Below are band gap, density of states near the Fermi level and surface energy for 10 films with (11-20) faces. Every value is a calculated result. The calculations used LDA and were run in the unnamed code.

| crystal | crystal structure | film | band gap (eV) | DOS within 0.2 eV of the Fermi level (states/eV per atom) | surface energy (J/m²) |
|---|---|---|---|---|---|
| TiTa3C3(11-20) | R3m | 6.1 Å | 0.0 | 0.67 | 3.9 |
| NiCu3(11-20) | R-3m | 4.9 Å | 0.0 | 0.73 | 2.4 |
| NaFeO2(11-20) | R-3m | 8.6 Å | 0.0 | 0.59 | 1.4 |
| CdSnTe2(11-20) | R-3m | 8.6 Å | 0.0 | 0.14 | 0.4 |
| Fe3CoNiPt(11-20) | P3m1 | 6.0 Å | 0.0 | 1.01 | 2.6 |
| CoPt(11-20) | R-3m | 8.0 Å | 0.0 | 1.31 | 2.6 |
| Au2PtIr(11-20) | P-6m2 | 6.9 Å | 0.0 | 0.99 | 1.9 |
| CdNiO2(11-20) | P3m1 | 9.8 Å | 0.0 | 0.63 | 0.6 |
| TaNbC2(11-20) | P-6m2 | 9.0 Å | 0.0 | 0.57 | 2.9 |
| TiWC2(11-20) | R-3m | 4.5 Å | 0.0 | 0.50 | 3.7 |

The surface energy is highest for TiTa3C3(11-20) (3.9 J/m²) and lowest for CdSnTe2(11-20) (0.4 J/m²). No clear tendency links the surface energy to the density of states near the Fermi level in these data. Averaged over the 3 crystals that contain carbon, the surface energy is 3.5 J/m². Averaged over the others, it is 1.7 J/m².